## Mean nearest-neighbour distance and density in a set of crystals of three elements

For 7 crystals of three elements, the mean nearest-neighbour distance and density were calculated with PBEsol using the unnamed plane-wave code, and the results are given below. The column for mean atomic mass follows from the formula of each crystal and does not depend on the calculations.

```
crystal           mean nearest-neighbour distance (Å)  density (g/cm³)  mean atomic mass (u)
YNbO4 (I4_1/a)                                   1.95             5.61                    41
MgWO4 (P2/c)                                     1.88             6.89                    45
Ag3AsO4 (R3c)                                    1.89             6.76                    58
WMo3N4 (Cm)                                      2.14            11.11                    66
Nb2W2C3 (I4/mmm)                                 2.13            11.88                    84
GeSnTe2 (R-3m)                                   3.01             6.54                   112
TiTa4Mo (C2/m)                                   2.74            14.11                   145
```

Among these crystals, the mean nearest-neighbour distance is largest for GeSnTe2 (3.01 Å) and smallest for MgWO4 (1.88 Å). The mean nearest-neighbour distance and the mean atomic mass tend to rise together: a larger mean nearest-neighbour distance usually goes with a higher mean atomic mass. YNbO4 goes against this tendency: its mean nearest-neighbour distance is larger than that of MgWO4 (1.95 Å against 1.88 Å), yet its mean atomic mass is lower (41 u against 45 u).